Calculated maximum atomic spin moment, defect formation energy and maximum shift of a host atom of hydrogen interstitials

The table below lists the maximum atomic spin moment, defect formation energy and maximum shift of a host atom of 7 hydrogen interstitials, calculated with PBEsol in VASP 6.6.1.

```
crystal    crystal structure                            defect  max. spin moment of an atom (μB)  defect formation energy (eV)  max. shift of a host atom (Å)
Al2O3                   R-3c  H interstitial, cell of 41 atoms                              0.33                          3.39                           0.06
AlN                 wurtzite  H interstitial, cell of 49 atoms                              0.26                          2.66                           0.04
NaHS                  P2_1/m  H interstitial, cell of 37 atoms                              0.23                          1.86                           0.39
NaYbS2                  R-3m  H interstitial, cell of 29 atoms                              0.17                          1.86                           0.12
Sr2Zr7O16                R-3  H interstitial, cell of 26 atoms                              0.12                          1.64                           0.23
GeNi2O4               spinel  H interstitial, cell of 29 atoms                              1.50                          0.99                           0.27
HfTiO4                    Pc  H interstitial, cell of 25 atoms                              0.40                          0.96                           0.27
```

In most cases, the crystal with the higher defect formation energy has the smaller maximum shift of a host atom. An example that does not fit is the H interstitial in NaHS, whose defect formation energy (1.86 eV) is higher than that of the H interstitial in Sr2Zr7O16 (1.64 eV), although its maximum shift of a host atom (0.39 Å) is larger than that of the H interstitial in Sr2Zr7O16 (0.23 Å). The maximum shift of a host atom ranges from 0.04 Å for the H interstitial in AlN to 0.39 Å for the H interstitial in NaHS. The defect energies are given for neutral defects, with atoms exchanged with the pure elements.